Computed values: minimum direct gap, ionisation energy and surface energy of films that contain titanium

Each row is one of 10 films that contain titanium. The minimum direct gap, ionisation energy and surface energy come from calculations with r2SCAN+rVV10. The program was the unnamed code.

| crystal | crystal structure | film | minimum direct gap (eV) | ionisation energy (eV) | surface energy (J/m²) |
|---|---|---|---|---|---|
| MgTiO3(0001) | R-3 | 9.2 Å | 4.14 | 6.036 | 1.4 |
| KLaTiO4(100) | P4/nmm | 3.8 Å | 4.08 | 5.570 | 0.9 |
| ZrTiO4(100) | Pmma | 5.8 Å | 3.03 | 6.699 | 1.1 |
| HfTiO4(100) | C2/m | 15.4 Å | 2.88 | 6.235 | 1.3 |
| KLaTi2O6(100) | I-42m | 10.9 Å | 2.80 | 6.505 | 1.3 |
| TiO2(110) | I4_1/amd | 12.0 Å | 2.65 | 7.057 | 1.6 |
| Ti3Pb2O8(110) | C2/m | 16.0 Å | 2.43 | 5.417 | 0.8 |
| Cs2TiBr3Cl3(11-20) | R3m | 3.7 Å | 2.26 | 6.749 | 0.2 |
| ZrTi3O8(100) | Cmmm | 9.9 Å | 1.92 | 7.658 | 1.2 |
| TiGeO4(100) | Cmmm | 9.6 Å | 1.54 | 7.809 | 1.1 |

MgTiO3(0001) has the largest minimum direct gap in the table, at 4.14 eV. TiGeO4(100) has the smallest minimum direct gap, at 1.54 eV. On the whole, a crystal with a higher ionisation energy has a smaller minimum direct gap. This is a tendency, not a law. Compare ZrTiO4(100) and Ti3Pb2O8(110). ZrTiO4(100) has the higher ionisation energy, 6.699 eV against 5.417 eV. But its minimum direct gap, 3.03 eV, is larger than the 2.43 eV of Ti3Pb2O8(110).